Computed band gaps for a set of crystals of four elements

Here the calculated band gaps are shown for 9 crystals of four elements. The values come from TASK calculations carried out in GPAW. The calculations start from structures that were relaxed earlier with PBEsol. The mean atomic mass is taken from the formula of each crystal and does not come from the calculations.

| crystal | structure | band gap (eV) | mean atomic mass (u) |
|---|---|---|---|
| HfZn2SiO6 | R3 | 5.29 | 43.3 |
| ZrZn2SiO6 | R3 | 5.29 | 34.6 |
| TiZn2SiO6 | R3 | 3.35 | 30.3 |
| ZrTiPb2O6 | P4mm | 3.34 | 64.9 |
| Ba2ZrTiO6 | Fm-3m | 3.28 | 51.0 |
| RbLiTa2O6 | Fm-3m | 3.21 | 55.0 |
| Cd6TeSe3S2 | P31m | 2.26 | 91.9 |
| AlInAsP | Pmm2 | 2.09 | 61.9 |
| ZrHf2TiSe8 | I-42m | 0.80 | 94.0 |

Across most of the table, the crystals with a higher mean atomic mass are the ones with a smaller band gap. One exception is ZrTiPb2O6 compared with RbLiTa2O6: its mean atomic mass is higher, 64.9 u against 55.0 u, but its band gap of 3.34 eV is larger than the 3.21 eV of RbLiTa2O6. Taken together, the 6 crystals in the table that contain oxygen have a mean band gap of 3.96 eV. For the other crystals, the mean is 1.72 eV.